For 8 crystals of four elements, we collect here the elastic constant C12, shear modulus and elastic constant C11 as calculated with SevenNet-0 using SevenNet.

| crystal | structure | C12 (GPa) | shear modulus (GPa) | C11 (GPa) |
|---|---|---|---|---|
| InB3Sb2P2 | R3m | 58.44 | 28 | 122 |
| CaZnFe4O8 | R3m | 105.06 | 52 | 217 |
| Sr2CoNiO5 | P4/mmm | 34.09 | 40 | 171 |
| LiYbRhSb | F-43m | 75.20 | 30 | 109 |
| Na2GaBC2 | P-6m2 | 138.72 | 26 | 173 |
| CaMg2Sn2S5 | I4/mmm | 47.31 | 18 | 88 |
| Sr2CuTeO6 | Fm-3m | 100.18 | 35 | 127 |
| Sc2AlGaN4 | P4/mmm | 127.50 | 139 | 434 |

Looking down the table, the crystals with a higher shear modulus mostly show a higher elastic constant C11 as well. LiYbRhSb does not fit this tendency: its shear modulus is higher than that of Na2GaBC2 (30 GPa against 26 GPa), yet its elastic constant C11 is lower (109 GPa against 173 GPa). Of all entries, Sc2AlGaN4 shows the highest shear modulus, 139 GPa, and CaMg2Sn2S5 the lowest, 18 GPa.